Crystals of four elements: mean nearest-neighbour distance and minimum direct gap

For each of 6 crystals of four elements, the table shows the mean nearest-neighbour distance and minimum direct gap. These are calculated values (r2SCAN+rVV10, the unnamed code).

```
crystal             mean nearest-neighbour distance (Å)  minimum direct gap (eV)
Li2TaNbO6 (R-3)                                  1.9710                     3.46
La2TiPbO6 (R-3)                                  2.0995                     2.37
GaAg2BS4 (I-4)                                   2.1315                     2.29
Al8Te2Se3S3 (P3m1)                               2.4549                     1.84
KY2CuS4 (Cmcm)                                   2.5706                     1.24
YScInN3 (I4mm)                                   2.2647                     1.05
```

As a rule, a larger minimum direct gap comes with a smaller mean nearest-neighbour distance here, with some exceptions. The tendency does not hold for Al8Te2Se3S3 and YScInN3. With 1.84 eV, Al8Te2Se3S3 has a larger minimum direct gap than YScInN3 (1.05 eV), while its mean nearest-neighbour distance, 2.4549 Å, is larger than that of YScInN3 (2.2647 Å).